Computed maximum zone-centre phonon frequency without LO shift and formation energy for crystals that contain magnesium

The table below lists the calculated maximum zone-centre phonon frequency without LO shift and formation energy of 12 crystals that contain magnesium. All values were obtained with PBE in VASP.

```
crystal             max. phonon at Γ, no LO shift (cm⁻¹)  formation energy (eV/atom)
Mg3CdS4 (Pm-3m)                                    278.8                       -1.17
Mg4Te3Se (P-43m)                                   282.4                       -0.96
LiMg (WC type)                                     306.3                       -0.03
MgGa2P2 (P6_3/mmc)                                 309.1                       -0.39
Mg4Se3S (R3m)                                      358.6                       -1.29
MgCdPCl (Pmm2)                                     384.6                       -0.74
MgF2 (Pa-3)                                        445.5                       -3.48
RbKMg2F6 (Fm-3m)                                   451.8                       -3.27
Mg3SnO4 (Cmmm)                                     536.1                       -2.06
MgRh2O4 (spinel)                                   590.9                       -1.30
KLaMgMoO6 (F-43m)                                  809.3                       -2.52
Mg2ScTaO6 (Pmm2)                                   830.8                       -2.70
```

Of all the entries, LiMg reaches the highest formation energy, -0.03 eV/atom, whereas MgF2 shows the lowest, -3.48 eV/atom. As a rule, though not without exceptions, a higher maximum zone-centre phonon frequency without LO shift goes along with a lower formation energy in this set. Compare MgGa2P2 with Mg3CdS4. The maximum zone-centre phonon frequency without LO shift is higher for MgGa2P2 (309.1 cm⁻¹ against 278.8 cm⁻¹), but the formation energy of MgGa2P2 is higher (-0.39 eV/atom against -1.17 eV/atom).